We calculated the band gaps of 11 crystals of space group C2/c with LDA. The runs were done in SIESTA 5.4.2. The table shows the results. The geometries used here were relaxed with another method, r2SCAN. Note on the mean atomic mass: it is taken from the formula. It was not calculated.

| crystal | mean atomic mass (u) | band gap (eV) |
|---|---|---|
| LiNbO3 | 29.57 | 3.5 |
| Ta2VC3 | 74.81 | 0.0 |
| YSc2N3 | 36.81 | 0.0 |
| Ge2SnO6 | 40.00 | 2.1 |
| YIn2N3 | 60.09 | 0.9 |
| YGa2N3 | 45.06 | 1.6 |
| CaC2 | 21.37 | 1.8 |
| Sr2InPd2 | 100.58 | 0.0 |
| BiO2 | 80.33 | 1.1 |
| YAl2N3 | 30.82 | 1.4 |
| SiO2 | 20.03 | 5.8 |

Consider YAl2N3 1.4 eV, YGa2N3 1.6 eV, YIn2N3 0.9 eV. One element goes down a group from each crystal to the next. The band gap does not change in one direction. Crystals with a larger band gap mostly have a lower mean atomic mass. Compare BiO2 and YSc2N3. BiO2 has a larger band gap, 1.1 eV against 0.0 eV. Yet its mean atomic mass is higher, 80.33 u against 36.81 u. The trend likewise fails for Ge2SnO6 and YAl2N3. With 2.1 eV, Ge2SnO6 has a larger band gap than YAl2N3 at 1.4 eV. But Ge2SnO6 has a higher mean atomic mass: 40.00 u against 30.82 u. The 4 crystals that contain oxygen have a mean band gap of 3.1 eV. The others have a mean of 0.8 eV.